None of the values below were measured. The longitudinal speed of sound, Young's modulus and density of these 10 crystals that contain lead were calculated with PET-OMAD-S in UPET 0.3.1.

<table>
<tr><th>crystal</th><th>structure</th><th>longitudinal speed of sound (km/s)</th><th>Young's modulus (GPa)</th><th>density (g/cm³)</th></tr>
<tr><td>Si3Pb</td><td>Fmm2</td><td>4.42</td><td>66.3</td><td>4.726</td></tr>
<tr><td>Sr3CaPb12</td><td>Im-3m</td><td>2.46</td><td>41.3</td><td>9.697</td></tr>
<tr><td>Li2GaPb</td><td>P4/mmm</td><td>2.96</td><td>44.1</td><td>6.526</td></tr>
<tr><td>CdPb3Se3S</td><td>R3m</td><td>3.21</td><td>55.7</td><td>7.973</td></tr>
<tr><td>Pb4TeS3</td><td>Pm-3m</td><td>3.25</td><td>61.7</td><td>7.792</td></tr>
<tr><td>Ge4SnPb3</td><td>I-42m</td><td>3.03</td><td>40.6</td><td>6.928</td></tr>
<tr><td>CdPb4Te5</td><td>I4/m</td><td>2.89</td><td>50.8</td><td>8.172</td></tr>
<tr><td>Li2AlPb</td><td>P4/mmm</td><td>3.27</td><td>47.1</td><td>5.596</td></tr>
<tr><td>Sn4PbS5</td><td>I4/mmm</td><td>4.00</td><td>65.9</td><td>5.818</td></tr>
<tr><td>Pb3As2O8</td><td>C2</td><td>2.94</td><td>55.2</td><td>7.491</td></tr>
</table>

- Sr3CaPb12 tops the list for density with 9.697 g/cm³, while Si3Pb comes last with 4.726 g/cm³.
- As a rule, the longitudinal speed of sound falls as the density rises in this table.
- The tendency has exceptions, among them Pb4TeS3 and Li2GaPb. Although the density of Pb4TeS3 is higher, at 7.792 g/cm³ against 6.526 g/cm³, its longitudinal speed of sound is higher: 3.25 km/s against 2.96 km/s.